**Results for crystals of space group P4/mmm: elastic constant C33 and elastic constant C13**

This table contains 7 crystals of space group P4/mmm together with their elastic constant C33 and elastic constant C13. None of the values were taken from elsewhere, since I calculated all of them with PET-OMat-S in UPET 0.3.1.

```
crystal     C33 (GPa)  C13 (GPa)
TaAlRu2           395      132.3
Al4CoNiRh2        229      151.4
TiCrPb2O6         224      121.2
MnAl2Ag           139       70.1
KLaSn2Se6          75       28.6
KScFe2O4           64       15.3
MnCrTl2Cl6         60       24.1
```

Crystals with a higher elastic constant C33 mostly have a higher elastic constant C13 as well, though this is a tendency and not a strict rule. An example that breaks the pattern is TaAlRu2 compared with Al4CoNiRh2. Its elastic constant C33 (395 GPa) is higher than that of Al4CoNiRh2 (229 GPa), and still its elastic constant C13 (132.3 GPa) is lower than the 151.4 GPa of Al4CoNiRh2.